# Crystals of space group P3m1 that contain sulfur and their calculated elastic constant C12 and elastic constant C33

Using PET-MAD-S 1.6+D3(BJ) in UPET, we obtain the elastic constant C12 and elastic constant C33 of 16 crystals of space group P3m1 that contain sulfur. The table below lists the results.

| crystal | C12 (GPa) | C33 (GPa) |
|---|---|---|
| Zn3CdS4 | 55.28 | 139.56 |
| MgZn3S4 | 55.98 | 134.86 |
| Zn2CdHgS4 | 51.08 | 125.00 |
| MgZnHgS3 | 51.90 | 114.82 |
| Zn2Cd4TeS5 | 46.58 | 103.09 |
| YAgS2 | 44.61 | 99.32 |
| CdHgSeS | 45.34 | 83.83 |
| Cd2TeS | 39.31 | 79.56 |
| Ga4Se3S | 29.18 | 45.90 |
| GaInS2 | 32.64 | 45.35 |
| Ga2In2Se3S | 25.80 | 43.10 |
| Ga8Se7S | 27.66 | 43.05 |
| ZrSn3Se4S4 | 36.22 | 42.58 |
| Ga2In2SeS3 | 30.17 | 41.91 |
| In8Te2Se5S | 21.65 | 38.67 |
| Sn4Se3S5 | 42.56 | 36.88 |

- Zn3CdS4 has the highest elastic constant C33 in the table, 139.56 GPa, and Sn4Se3S5 has the lowest, 36.88 GPa.
- On the whole, the elastic constant C12 rises with the elastic constant C33, with some exceptions.
- An exception is Ga4Se3S: its elastic constant C33 of 45.90 GPa is higher than that of Sn4Se3S5 (36.88 GPa), while its elastic constant C12 of 29.18 GPa is lower than that of Sn4Se3S5 (42.56 GPa).
- Ga2In2Se3S and Ga2In2SeS3 form a further exception: Ga2In2Se3S has the higher elastic constant C33 (43.10 GPa against 41.91 GPa), yet its elastic constant C12 of 25.80 GPa is lower than the 30.17 GPa of Ga2In2SeS3.
- Of the crystals in the table, 5 contain zinc. Their mean elastic constant C33 is 123.47 GPa, that of the others 54.56 GPa.